The table covers 6 crystals of space group P3m1 that contain oxygen. Their elastic constant C33, formation energy, Debye temperature and elastic constant C13 were obtained from calculations with PBEsol in GPAW.

```
crystal    C33 (GPa)  formation energy (eV/atom)  elastic Debye temperature (K)  C13 (GPa)
LaLuO3         154.0                     -3.4521                         266.38       90.3
MgZnCd2O4      192.4                     -1.4891                         311.06       88.2
LaCeO3         146.8                     -3.3546                         335.95       90.2
LaYO3          151.7                     -3.5170                         345.68       90.1
LuYO3          189.9                     -3.5798                         353.86      105.6
YAlO3           76.4                     -3.0698                         404.59       65.2
```

The highest formation energy belongs to MgZnCd2O4 and the lowest formation energy to LuYO3. Where the elastic constant C13 is higher, the formation energy is usually lower. LaLuO3 has a higher elastic constant C13 than LaYO3, 90.3 GPa against 90.1 GPa, but a higher formation energy, -3.4521 eV/atom against -3.5170 eV/atom. This runs against the trend. Averaged over the 3 crystals that contain lanthanum, the formation energy is -3.4412 eV/atom, against -2.7129 eV/atom for the rest.